The table lists density, formation energy and bulk modulus for 19 crystals that contain lithium. All values were calculated with SevenNet-0 in SevenNet.

| crystal | structure | density (g/cm³) | formation energy (eV/atom) | bulk modulus (GPa) |
|---|---|---|---|---|
| NaLiSc2O4 | C2/m | 3.36 | -2.9230 | 99 |
| LiTaO3 | Cmcm | 5.36 | -2.6021 | 65 |
| LiZr2BiO6 | R3 | 6.01 | -2.5999 | 87 |
| Li2TaNbO6 | Amm2 | 4.34 | -2.5011 | 64 |
| NaLi7HfO6 | P1 | 3.92 | -2.1603 | 73 |
| Cs3RbLi2In2Cl12 | R3m | 3.27 | -1.7298 | 15 |
| LiInO | P4/mmm | 5.50 | -1.1452 | 61 |
| Li2AgAuO2 | Fmmm | 7.01 | -1.0339 | 54 |
| Li2MgSnSe2S2 | Pc | 3.20 | -1.0035 | 31 |
| Li2Ga2SeS3 | C2 | 3.19 | -0.9965 | 36 |
| Li4Ag4SO3 | Imm2 | 4.62 | -0.8962 | 49 |
| LiI3O8 | P-4 | 4.51 | -0.6415 | 19 |
| LiCoIrSi | R-3m | 10.25 | -0.5299 | 182 |
| LiTaTe2 | P6_3/mmc | 7.92 | -0.5151 | 50 |
| LiPd2Bi | Pm-3m | 10.09 | -0.4096 | 87 |
| LiGa2Co | Heusler | 6.69 | -0.3135 | 105 |
| NaLiHg | P-6m2 | 5.19 | -0.1882 | 13 |
| LiSc2Co | Heusler | 3.83 | -0.1691 | 70 |
| Li4Mg | C2/m | 0.87 | -0.0203 | 18 |

In this table the formation energy neither rises nor falls with the bulk modulus in any clear way. The 9 crystals that contain oxygen have a mean formation energy of -1.8337 eV/atom. The others average -0.5876 eV/atom. Li4Mg has the highest formation energy in the table, -0.0203 eV/atom. NaLiSc2O4 has the lowest formation energy, -2.9230 eV/atom.